Calculations with PBE in VASP gave the estimated Vickers hardness, transverse speed of sound and volume per atom shown below for 6 crystals that contain gallium. Expect slightly high volumes and slightly low densities from PBE, compared with measurement. Calculations of this kind say nothing about whether each crystal can be made, and some of these crystals exist only on paper.

\begin{tabular}{lrrrr}
\hline
crystal & structure & estimated Vickers hardness (GPa) & transverse speed of sound (km/s) & volume per atom (Å³) \\
\hline
GaIn2As2P & P3m1 & 4.43 & 2.426 & 26.65 \\
GaAs & Pa-3 & 6.04 & 2.702 & 21.91 \\
GaP & wurtzite & 7.63 & 3.551 & 20.85 \\
Al2Ga3AsP4 & Imm2 & 7.18 & 3.641 & 21.39 \\
Al3Ga2InP6 & Cm & 6.82 & 3.685 & 21.68 \\
AlGa4P5 & Imm2 & 7.59 & 3.702 & 20.85 \\
\hline
\end{tabular}

Most crystals with a larger volume per atom show a lower estimated Vickers hardness. For the 3 crystals that contain arsenic, the mean volume per atom is 23.32 Å³, compared with 21.13 Å³ for the others.